Crystals of space group P-6m2 that contain selenium: calculated degree of spin polarisation near the Fermi level, net spin moment per atom and mean nearest-neighbour distance

Below are 6 crystals of space group P-6m2 that contain selenium. For each one, unnamed-code calculations at the PBE+D3(BJ) level give the degree of spin polarisation near the Fermi level, net spin moment per atom and mean nearest-neighbour distance shown.

\begin{tabular}{lrrr}
\hline
crystal & degree of spin polarisation (\%) & net moment per atom (μB) & mean nearest-neighbour distance (Å) \\
\hline
ReMoSe2S2 & 6.47 & 0.07 & 2.4679 \\
VAsSe4 & 27.20 & 0.16 & 2.5720 \\
VSbSe4 & 23.72 & 0.15 & 2.6549 \\
YVSe4 & 5.10 & 0.17 & 2.6750 \\
VBiSe4 & 0.06 & 0.17 & 2.7106 \\
LaVSe4 & 99.52 & 0.33 & 2.7681 \\
\hline
\end{tabular}

You can see a tendency for the net spin moment per atom to be larger where the mean nearest-neighbour distance is larger. VSbSe4 and VAsSe4 go against the tendency. The mean nearest-neighbour distance of VSbSe4 is larger (2.6549 Å, compared with 2.5720 Å), and still its net spin moment per atom is smaller: 0.15 μB compared with 0.16 μB.